## Computed transverse speed of sound, elastic constant C11, elastic constant C12 and Young's modulus across crystals of three elements

We ran PET-OMat-S calculations in UPET 0.3.1 for 10 crystals of three elements, and the table shows the resulting transverse speed of sound, elastic constant C11, elastic constant C12 and Young's modulus.

| crystal | structure | transverse speed of sound (km/s) | C11 (GPa) | C12 (GPa) | Young's modulus (GPa) |
|---|---|---|---|---|---|
| MnCo2Si | Heusler | 3.6 | 280 | 173.33 | 250.74 |
| NbVN2 | P6_3/mmc | 5.6 | 586 | 159.77 | 551.18 |
| Co3Pd3Pt2 | P4mm | 2.4 | 235 | 145.67 | 197.99 |
| Hg2Re2O7 | Fd-3m | 2.9 | 262 | 128.43 | 215.87 |
| ScGa2N3 | P6_3mc | 3.8 | 264 | 99.71 | 181.59 |
| Nb4CN4 | I4/m | 4.0 | 318 | 97.31 | 281.35 |
| YPtSn | half-Heusler | 1.3 | 118 | 66.47 | 42.45 |
| Zn4TeS3 | P3m1 | 2.5 | 95 | 40.05 | 73.13 |
| La2ZnAg | P4/mmm | 1.8 | 72 | 38.55 | 55.09 |
| Sc3GaC | Pm-3m | 4.6 | 219 | 38.21 | 193.84 |

Looking at Young's modulus and transverse speed of sound side by side, most crystals with a higher Young's modulus also show a higher transverse speed of sound. One exception is MnCo2Si. Its Young's modulus is higher than that of Sc3GaC (250.74 GPa against 193.84 GPa), yet its transverse speed of sound is lower (3.6 km/s against 4.6 km/s). A further case is Co3Pd3Pt2 compared with ScGa2N3. Here Co3Pd3Pt2 has the higher Young's modulus, 197.99 GPa against 181.59 GPa, and still its transverse speed of sound (2.4 km/s) is lower than that of ScGa2N3 (3.8 km/s). At the upper end of the transverse speed of sound range is NbVN2, with 5.6 km/s. At the lower end is YPtSn, with 1.3 km/s.